The table below lists the density, maximum atomic spin moment and volume per atom of 12 crystals of three elements, all calculated with PBEsol in VASP.

| crystal | structure | density (g/cm³) | max. spin moment of an atom (μB) | volume per atom (Å³) |
|---|---|---|---|---|
| Ni3P2O8 | P2_1/c | 4.49 | 1.613 | 10.411 |
| PrCrSe3 | cubic perovskite | 6.45 | 2.669 | 22.118 |
| NdGaO3 | R-3c | 7.67 | 2.831 | 11.343 |
| Mn2Co3Ni3 | Pmm2 | 9.23 | 2.431 | 10.403 |
| MnCoS | P4_2/mmc | 6.15 | 3.266 | 13.140 |
| FeNi2Pd | I4/mmm | 9.86 | 2.916 | 11.777 |
| GdMg2Ni9 | R-3m | 7.89 | 6.808 | 12.883 |
| Mn2Fe3Co3 | R-3m | 8.60 | 2.530 | 10.963 |
| MnCo2Pd5 | Cmmm | 10.82 | 3.627 | 13.521 |
| Cs2CrCl4 | I4/mmm | 3.66 | 3.627 | 29.809 |
| Fe6AuSn4 | R-3m | 9.80 | 2.168 | 15.503 |
| Al2FeIr | Heusler | 10.04 | 0.207 | 12.487 |

No crystal in the table has a density above that of MnCo2Pd5, which comes to 10.82 g/cm³, and none falls below that of Cs2CrCl4, at 3.66 g/cm³. There is no obvious pattern linking the density to the maximum atomic spin moment in this set.

Although FeNi2Pd and Al2FeIr barely differ in density (9.86 g/cm³ and 10.04 g/cm³), their maximum atomic spin moment is clearly different (2.916 μB and 0.207 μB). Among the 4 crystals that contain iron, the mean density comes to 9.57 g/cm³, whereas the other crystals average 7.04 g/cm³.